Each row gives the band gap, mean nearest-neighbour distance and density of one of 9 crystals of space group I-4m2, as calculated with PBE in GPAW.

| crystal | band gap (eV) | mean nearest-neighbour distance (Å) | density (g/cm³) |
|---|---|---|---|
| Al3As2P | 1.489 | 2.441 | 3.20 |
| Al2GaN3 | 2.943 | 1.923 | 4.10 |
| HfSnS4 | 0.947 | 2.540 | 4.51 |
| GeP2Se4 | 0.000 | 2.584 | 4.96 |
| AlIn2Sb3 | 0.000 | 2.782 | 5.08 |
| Ga2InSb2As | 0.000 | 2.651 | 5.31 |
| TaAlSi2O8 | 3.786 | 1.703 | 5.40 |
| YTaGe2O8 | 3.547 | 1.846 | 6.13 |
| CoNiCuMo | 0.000 | 2.539 | 9.50 |

Crystals with a larger band gap mostly have a smaller mean nearest-neighbour distance. HfSnS4 goes against this: its band gap is larger than that of CoNiCuMo (0.947 eV against 0.000 eV), yet its mean nearest-neighbour distance is larger (2.540 Å against 2.539 Å).